Results for crystals of four elements: density and mean nearest-neighbour distance

Using vdW-DF-cx in SIESTA, we computed the density and mean nearest-neighbour distance of 9 crystals of four elements. The table summarizes these results. The mean atomic mass column requires no calculation. The formula alone determines it.

\begin{tabular}{lrrrr}
\hline
crystal & structure & density (g/cm³) & mean nearest-neighbour distance (Å) & mean atomic mass (u) \\
\hline
TaNb3Si3Ge & Pm & 7.9 & 2.607 & 77 \\
Zr2W2Se5S3 & P3m1 & 6.7 & 2.565 & 87 \\
Re2W2Se5S3 & P3m1 & 8.9 & 2.481 & 103 \\
ZnCu2PbSe4 & I-42m & 6.0 & 2.477 & 89 \\
NaTl2RhF6 & Fm-3m & 7.0 & 2.222 & 65 \\
HfTaMoC3 & Imm2 & 12.2 & 2.219 & 82 \\
Zr2Ti2NbN5 & Immm & 6.8 & 2.180 & 44 \\
Sr2CaWO6 & Fm-3m & 5.9 & 2.148 & 50 \\
LiAlBrN & R3m & 2.9 & 2.056 & 32 \\
\hline
\end{tabular}

TaNb3Si3Ge has the largest mean nearest-neighbour distance in the table, at 2.607 Å. LiAlBrN has the smallest, at 2.056 Å. In most cases, the crystals with a larger mean nearest-neighbour distance also have a higher mean atomic mass. An exception appears for TaNb3Si3Ge and ZnCu2PbSe4. Their mean nearest-neighbour distances are 2.607 Å and 2.477 Å, so the mean nearest-neighbour distance of TaNb3Si3Ge is larger. Their mean atomic masses are 77 u and 89 u, so the mean atomic mass of TaNb3Si3Ge is lower.